We calculated the change in volume per atom and substitution energy of 10 point defects in crystals that contain germanium with SevenNet-0, using SevenNet. The results are given in the table.

```
crystal     crystal structure                                                            defect  change in volume (%)  substitution energy (eV)
GeSnO4                   P2/c                                        Bi-doped, cell of 24 atoms                  6.93                      2.95
Mg8SiGe3                Pm-3m                                        Bi-doped, cell of 24 atoms                  2.82                      1.20
Hf2NiPtGe2              P-4m2                                        Au-doped, cell of 24 atoms                  2.80                      0.94
Si2GeN4                    Pm                                        Sb-doped, cell of 28 atoms                  2.69                      2.72
Si7Ge                      R3                                        Sb-doped, cell of 32 atoms                  1.55                     -0.02
GeSn3O8                  Immm                                        Sb-doped, cell of 24 atoms                  0.80                      1.17
Hf2Ge                  I4/mcm                                        Sc-doped, cell of 24 atoms                  0.29                      0.03
Si9Ge                     R3m                                         P-doped, cell of 30 atoms                 -0.30                     -0.04
Ge7C                     P3m1                                        Si-doped, cell of 32 atoms                 -0.51                     -0.45
SiGe5                    Imm2  B-doped, +1% biaxial strain in the (001) plane, cell of 30 atoms                 -2.25                      0.86
```

The highest substitution energy in the table is that of Bi-doped GeSnO4, 2.95 eV. The lowest is that of Si-doped Ge7C, -0.45 eV. The change in volume per atom and the substitution energy tend to rise together. An exception is Sb-doped Si7Ge. Its change in volume per atom is larger than that of B-doped SiGe5 (1.55 % against -2.25 %), but its substitution energy is lower: -0.02 eV against 0.86 eV.

We consider neutral defects only. The energies assume that atoms are exchanged with the pure elements.